The lattice parameter b, density of states near the Fermi level, density and lattice parameter a of 9 crystals of space group F222 that contain silicon were calculated with PBE, using GPAW 26.7.0, and are given in the table.

| crystal | b (Å) | DOS within 0.2 eV of the Fermi level (states/eV per atom) | density (g/cm³) | a (Å) |
|---|---|---|---|---|
| TiMoSi4 | 8.281 | 0.361 | 5.1 | 4.693 |
| ScVSi4 | 8.334 | 0.436 | 4.0 | 4.849 |
| TiTaSi4 | 8.347 | 0.263 | 6.5 | 4.823 |
| TiNbSi4 | 8.347 | 0.264 | 4.8 | 4.827 |
| HfTaSi4 | 8.502 | 0.233 | 8.5 | 4.947 |
| ZrTiSi4 | 8.512 | 0.358 | 4.5 | 4.972 |
| TiTaSi2Ge2 | 8.530 | 0.305 | 7.8 | 4.939 |
| HfWSi4 | 8.599 | 0.264 | 8.8 | 4.828 |
| ZrHfSi4 | 8.668 | 0.318 | 6.4 | 5.089 |

Of all entries, ZrHfSi4 has the largest lattice parameter a, 5.089 Å, and TiMoSi4 the smallest lattice parameter a, 4.693 Å. Crystals with a larger lattice parameter a mostly have a larger lattice parameter b, with some exceptions. One exception: the lattice parameter a of HfTaSi4 is larger than that of HfWSi4, 4.947 Å against 4.828 Å, yet its lattice parameter b, 8.502 Å, is smaller than 8.599 Å. Lattice parameter a averages 4.955 Å over the 3 crystals that contain hafnium and 4.851 Å over the remaining ones.